Crystals of space group P-43m and their calculated density and band gap

All density and band gap values for the 8 crystals of space group P-43m below were calculated in VASP 6.6.1 at the TPSS level.

| crystal | density (g/cm³) | band gap (eV) |
|---|---|---|
| In4SbAs3 | 5.41 | 0.000 |
| Cu3AsSe4 | 5.48 | 0.000 |
| Ga3BAs4 | 5.23 | 0.581 |
| Al4SbAs3 | 3.80 | 0.828 |
| AlB3As4 | 4.59 | 0.886 |
| NbCu3S4 | 4.04 | 1.713 |
| Zn3CdS4 | 4.24 | 1.891 |
| Mg4ZrN4 | 3.38 | 2.454 |

Among the entries, Cu3AsSe4 has the highest density at 5.48 g/cm³, while Mg4ZrN4 has the lowest, at 3.38 g/cm³. In general, a larger band gap goes along with a lower density in this set. This is not without exceptions. Zn3CdS4, whose band gap of 1.891 eV is larger than that of Al4SbAs3 (0.828 eV), has a density of 4.24 g/cm³, which is higher than the 3.80 g/cm³ of Al4SbAs3. Averaged over the 5 entries that contain arsenic, the density is 4.90 g/cm³, compared with 3.89 g/cm³ for the rest.